## Films with (010) faces: density of states near the Fermi level and surface energy

We look at 11 films with (010) faces. The table gives their density of states near the Fermi level and surface energy. The values were calculated in Quantum ESPRESSO 7.5 with PBEsol.

| crystal | crystal structure | film | DOS within 0.2 eV of the Fermi level (states/eV per atom) | surface energy (J/m²) |
|---|---|---|---|---|
| CoB4(010) | Pnnm | 10.6 Å | 0.39 | 3.55 |
| Ca2In(010) | Pnma | 5.3 Å | 0.79 | 0.60 |
| TaWSi3Ge(010) | Amm2 | 4.6 Å | 0.80 | 2.16 |
| PtGe(010) | Pnma | 7.4 Å | 0.42 | 1.40 |
| W3Si4Ge2(010) | Fmm2 | 13.8 Å | 0.53 | 2.19 |
| Ta2Nb2CN3(010) | C2/m | 4.5 Å | 0.66 | 3.06 |
| ZnAl4Ag2Pd(010) | Amm2 | 4.5 Å | 0.52 | 1.25 |
| Pt2TeS(010) | P2_1/m | 7.5 Å | 0.43 | 1.02 |
| Ta3As2P(010) | Imm2 | 15.2 Å | 0.35 | 2.84 |
| TcO2(010) | P2_1/c | 4.8 Å | 0.48 | 1.73 |
| TiTa(010) | Cmmm | 6.9 Å | 1.69 | 2.28 |

The density of states near the Fermi level ranges from 0.35 states/eV per atom for Ta3As2P(010) to 1.69 states/eV per atom for TiTa(010). Is the surface energy related to the density of states near the Fermi level here? The table shows no clear link. Ca2In(010) and TaWSi3Ge(010) are almost alike in density of states near the Fermi level, with 0.79 states/eV per atom and 0.80 states/eV per atom. In surface energy they are clearly apart, with 0.60 J/m² and 2.16 J/m². Split the table in two. The 4 crystals that contain tantalum have a mean density of states near the Fermi level of 0.88 states/eV per atom. The rest have 0.51 states/eV per atom.